Table of mean nearest-neighbour distance and density, calculated with r2SCAN+rVV10 in VASP, covering 18 crystals of space group C2/m. The column of mean atomic mass was worked out from the formulae, not calculated.

```
crystal     mean atomic mass (u)  mean nearest-neighbour distance (Å)  density (g/cm³)
PtSn3Te8                   131.0                                 2.88             7.43
GePb3Se4                   126.3                                 2.66             6.96
HfPtSe4                    114.9                                 2.57             8.00
PdGeTe3                    112.4                                 2.61             6.16
Sn6Te2Se3S                 103.0                                 2.98             6.13
ZrPtSe4                    100.4                                 2.58             6.95
WMoSe4                      99.3                                 2.53             7.95
HfSeS                       96.5                                 2.58             6.70
TiSn2Se6                    84.3                                 2.64             5.55
Ti2TaSe6                    83.4                                 2.56             6.24
Se                          79.0                                 2.64             5.82
SiGe3                       61.5                                 2.41             4.65
ZrSnS4                      56.4                                 2.56             4.04
GeSnO3                      47.9                                 1.93             5.89
FeCl2                       42.2                                 2.45             3.33
NiPS3                       37.2                                 2.11             3.35
FePS3                       36.6                                 2.11             3.15
NaCrO2                      26.7                                 2.09             4.44
```

Sn6Te2Se3S has the largest mean nearest-neighbour distance, at 2.98 Å. GeSnO3 has the smallest, at 1.93 Å. On the whole, crystals with a higher mean atomic mass also have a larger mean nearest-neighbour distance, though not without exception. Compare HfPtSe4 with TiSn2Se6: HfPtSe4 has the higher mean atomic mass (114.9 u against 84.3 u) but the smaller mean nearest-neighbour distance (2.57 Å against 2.64 Å). A further case: mean atomic mass is 99.3 u for WMoSe4 and 79.0 u for Se, so WMoSe4 has the higher mean atomic mass. Even so, the mean nearest-neighbour distance of WMoSe4 (2.53 Å) is smaller than that of Se (2.64 Å).